This table lists the density of states near the Fermi level and maximum atomic spin moment of 14 point defects in crystals that contain oxygen, calculated with r2SCAN in VASP 6.6.1. The geometries used here were obtained from an earlier relaxation with PBEsol.

```
crystal	crystal structure	defect	DOS within 0.4 eV of the Fermi level (states/eV per atom)	max. spin moment of an atom (μB)
Nd2NiO4	I4/mmm	12.5% N	0.52	2.520
V2CO2	–	Sc-doped, sheet, cell of 20 atoms	0.44	0.851
ZnNi2O4	I4_1/a	In-doped, cell of 28 atoms	0.43	1.111
CaNi4O8	R-3m	Co-doped, cell of 26 atoms	0.40	1.642
FeHO2	Pnma	6.25% N	0.35	4.131
Al2CuO4	spinel	S-doped, cell of 28 atoms	0.34	0.641
LaFeO3	R-3c	25% Cd	0.29	3.653
MgFe4GeO8	F-43m	Fe vacancy, cell of 27 atoms	0.26	4.060
TiVO4	P-42_1m	Sb-doped, cell of 24 atoms	0.20	1.383
VO	rock salt	Sn-doped, cell of 32 atoms	0.18	2.459
Al2NiO4	spinel	Bi-doped, cell of 28 atoms	0.17	1.504
BaCu3O4	Cmmm	Fe-doped, cell of 32 atoms	0.15	2.880
MnInO3	P6_3/mmc	O vacancy (4-fold site), cell of 29 atoms	0.11	4.060
HfTiV2O8	Immm	12.5% N	0.10	0.929
```

Of the crystals listed, Nd2NiO4 with 12.5% N has the highest density of states near the Fermi level (0.52 states/eV per atom) and HfTiV2O8 with 12.5% N the lowest (0.10 states/eV per atom). These data do not suggest a clear dependence of the density of states near the Fermi level on the maximum atomic spin moment.

The mean density of states near the Fermi level is 0.38 states/eV per atom for the 4 crystals that contain nickel and 0.24 states/eV per atom for the rest of the table. FeHO2 with 6.25% N and the O vacancy in MnInO3 have nearly the same maximum atomic spin moment (4.131 μB and 4.060 μB) but clearly different values of the density of states near the Fermi level (0.35 states/eV per atom and 0.11 states/eV per atom).